### Computed volume per atom, maximum zone-centre phonon frequency without LO shift and effective hole mass of crystals of two elements

For 6 crystals of two elements, volume per atom, maximum zone-centre phonon frequency without LO shift and effective hole mass were calculated with PW91 in VASP and are given in the table.

```
crystal    structure  volume per atom (Å³)  max. phonon at Γ, no LO shift (cm⁻¹)  hole mass (mₑ)
GaN      zinc blende                  11.8                                   516            0.34
PbSe       rock salt                  29.9                                    41            0.13
Si3Ge           P3m1                  21.2                                   479            0.19
Al2O3            R3m                   9.3                                   828            0.77
AlN      zinc blende                  10.6                                   638            0.66
GaP      zinc blende                  20.8                                   344            0.20
```

A tendency showed between effective hole mass and maximum zone-centre phonon frequency without LO shift: the two mostly rose together. Against this tendency, GaP had a larger effective hole mass than Si3Ge (0.20 mₑ and 0.19 mₑ) but a lower maximum zone-centre phonon frequency without LO shift (344 cm⁻¹ and 479 cm⁻¹). The highest maximum zone-centre phonon frequency without LO shift was found for Al2O3, at 828 cm⁻¹. The lowest maximum zone-centre phonon frequency without LO shift was that of PbSe, at 41 cm⁻¹.